The table below lists the volume per atom and lattice parameter b of 8 crystals of space group Pm that contain germanium, all calculated with revTPSS in VASP 6.6.1.

```
crystal      volume per atom (Å³)  b (Å)
Ge8Sn3C                    23.653  3.998
SiGe5P8                    22.803  3.768
Si3Ge4C                    18.729  3.723
Pt4SiGe3                   15.532  3.652
Pt2Ir2SiGe3                15.410  3.635
PdPtGe                     14.985  3.525
PdIrGe                     14.785  3.717
TaNi3Si3Ge                 13.056  2.868
```

Of the crystals in the table, Ge8Sn3C has the largest lattice parameter b, 3.998 Å, and TaNi3Si3Ge the smallest, 2.868 Å. As a rule, the volume per atom and the lattice parameter b rise together here, although the rule need not hold for every pair. Not every pair follows this. Although Pt2Ir2SiGe3 has a larger volume per atom than PdIrGe (15.410 Å³ against 14.785 Å³), its lattice parameter b is smaller (3.635 Å against 3.717 Å).